This screening covered 10 point defects in crystals that contain gallium. Their change in volume per atom and distance to the site's neighbours were computed with r2SCAN in the unnamed plane-wave code and are collected in the table.

| crystal | crystal structure | defect | change in volume (%) | mean distance to neighbours (Å) |
|---|---|---|---|---|
| GaIn4Sb5 | R3m | 20% Te | 3.97 | 2.9355 |
| GaHgSbTe | R3m | 25% Se | -2.11 | 2.6926 |
| GaSb | zinc blende | Sn-doped, cell of 32 atoms | -0.10 | 2.6136 |
| AlGa3Sb2P2 | Cm | Sn-doped, cell of 32 atoms | -0.19 | 2.5900 |
| Al2Ga4AsP5 | Pmm2 | 25% Cd | 3.67 | 2.5683 |
| Ga7Sb6As | R3m | 16.7% Se | -1.11 | 2.5617 |
| Al2GaInP4 | R3m | Cd-doped, cell of 32 atoms | 1.20 | 2.5129 |
| ScGaIn2O6 | R3 | Pb-doped, cell of 40 atoms | 3.42 | 2.2969 |
| AlGa3In2N6 | P3m1 | C-doped, cell of 48 atoms | 0.44 | 1.9898 |
| AlGaIn2N4 | Cm | 16.7% Si | -0.46 | 1.7882 |

The distance to the site's neighbours and the change in volume per atom appear to vary independently here.